Crystals that contain arsenic, with calculated volume per atom and density

The data cover 6 crystals that contain arsenic. Their volume per atom and density were computed in the unnamed code at the PBEsol+D4 level. The mean atomic mass is not a result of the calculations. It follows from the formula.

| crystal | volume per atom (Å³) | density (g/cm³) | mean atomic mass (u) |
|---|---|---|---|
| BAs (zinc blende) | 13.3 | 5.35 | 42.87 |
| ScAs (rock salt) | 19.4 | 5.12 | 59.94 |
| As2Se (I4_1/amd) | 20.5 | 6.19 | 76.27 |
| NbAs (I4_1md) | 16.9 | 8.23 | 83.91 |
| InAs (zinc blende) | 27.7 | 5.69 | 94.87 |
| SbAs (R3m) | 24.2 | 6.75 | 98.34 |

- A higher density tends to go with a higher mean atomic mass. The rule does not hold for every pair.
- Against the trend, the mean atomic mass of BAs is lower than that of ScAs, at 42.87 u against 59.94 u. This holds although the density of BAs is higher, at 5.35 g/cm³ against 5.12 g/cm³.
- The less dense crystal is ScAs, although its atoms are heavier than those of BAs. The reason is the volume per atom. It is 19.4 Å³ for ScAs and 13.3 Å³ for BAs.
- NbAs has the highest density, with 8.23 g/cm³. ScAs has the lowest, with 5.12 g/cm³.